Values of band gap and formation energy are given for 9 crystals that contain chlorine. They were obtained from PBEsol calculations run in VASP 6.6.1. Mean atomic masses are derived from the formulas, not from the calculations.

```
crystal             band gap (eV)  formation energy (eV/atom)  mean atomic mass (u)
LuYCl6 (P-6)                3.875                     -2.2874                    60
CsMg2TlCl6 (P-6m2)          4.366                     -1.7766                    60
Sn2SbCl (P-6m2)             0.000                     -0.3113                    99
Mn2NClF2 (Pmmm)             0.000                     -1.2313                    33
Rb5PCl2 (P4/mmm)            0.627                     -0.9594                    66
Sr4Cl7F (P-43m)             4.902                     -2.6702                    51
SrSnPCl (R3m)               1.222                     -1.2021                    68
PdCl2 (Pnnm)                0.617                     -0.4888                    59
LiVCl4 (I4_1md)             0.000                     -1.4264                    33
```

Sn2SbCl has the highest formation energy in the table, -0.3113 eV/atom. The lowest is that of Sr4Cl7F, -2.6702 eV/atom. Crystals with a larger band gap tend to have a lower formation energy. Counter to this, Rb5PCl2 combines a larger band gap than LiVCl4 (0.627 eV against 0.000 eV) with a higher formation energy (-0.9594 eV/atom against -1.4264 eV/atom). A further exception is PdCl2. Its band gap of 0.617 eV is larger than the 0.000 eV of Mn2NClF2, yet its formation energy of -0.4888 eV/atom is higher than the -1.2313 eV/atom of Mn2NClF2.